# Formation energy, density and mean nearest-neighbour distance of crystals that contain titanium

I calculated the formation energy, density and mean nearest-neighbour distance of 8 crystals that contain titanium with r2SCAN, using VASP 6.6.1, and the table lists the results.

| crystal | structure | formation energy (eV/atom) | density (g/cm³) | mean nearest-neighbour distance (Å) |
|---|---|---|---|---|
| MgTiO3 | Pnma | -3.21 | 4.056 | 1.9709 |
| ZrHf2TiWN5 | Imm2 | -1.56 | 11.371 | 2.1924 |
| TiIr | Pmma | -0.94 | 13.224 | 2.6593 |
| TiAl3Ru4 | Im-3m | -0.79 | 8.163 | 2.6016 |
| Ti7NiSi8 | Pm | -0.66 | 4.446 | 2.4510 |
| Ti3NiRh2 | P-3m1 | -0.64 | 7.850 | 2.6213 |
| TiInAu2 | Heusler | -0.34 | 12.808 | 2.8618 |
| TiNb3Al2Cu6 | P-3m1 | -0.04 | 7.440 | 2.6259 |

The largest mean nearest-neighbour distance in the table belongs to TiInAu2 (2.8618 Å), the smallest to MgTiO3 (1.9709 Å). On the whole, the mean nearest-neighbour distance is larger where the formation energy is higher. The tendency does not hold for Ti7NiSi8 and TiIr: with -0.66 eV/atom the formation energy of Ti7NiSi8 is higher than the -0.94 eV/atom of TiIr, while the mean nearest-neighbour distance of Ti7NiSi8, 2.4510 Å, is smaller than that of TiIr, 2.6593 Å.